**Calculated values of volume per atom and Fermi velocity for crystals that contain rhodium**

In the following table you will find 15 crystals that contain rhodium together with their volume per atom and Fermi velocity. All of these numbers were calculated with PBE in VASP.

| crystal | structure | volume per atom (Å³) | mean Fermi velocity (×10⁵ m/s) |
|---|---|---|---|
| Al2RhRu | Heusler | 13.47 | 7.957 |
| RhIr | P4/mmm | 14.25 | 5.829 |
| AlCuRh | P3m1 | 13.76 | 5.378 |
| RhRe | P4/mmm | 14.36 | 5.050 |
| RhRu | C2/m | 13.90 | 4.973 |
| Al2CuRh | P4mm | 14.04 | 4.831 |
| RhRu2 | Immm | 13.87 | 4.728 |
| RhW | CsCl type | 15.37 | 3.912 |
| RhMo2 | fluorite | 17.86 | 3.556 |
| CuRh | R-3m | 13.23 | 3.268 |
| TiAlCuRh | P4mm | 14.16 | 3.070 |
| TiAlRhIr | P4mm | 14.48 | 3.013 |
| TiAlNiRh | P4mm | 13.66 | 2.916 |
| Ag2RhRu | P4/mmm | 15.94 | 2.418 |
| FeNi2Rh | P3m1 | 12.18 | 2.073 |

The volume per atom ranges from 12.18 Å³ for FeNi2Rh to 17.86 Å³ for RhMo2. The volume per atom and the Fermi velocity do not appear to be related in any clear way here. Compare RhIr with TiAlCuRh. With 14.25 Å³ and 14.16 Å³, the two are almost alike in volume per atom, yet the Fermi velocity is 5.829 ×10⁵ m/s for RhIr and 3.070 ×10⁵ m/s for TiAlCuRh.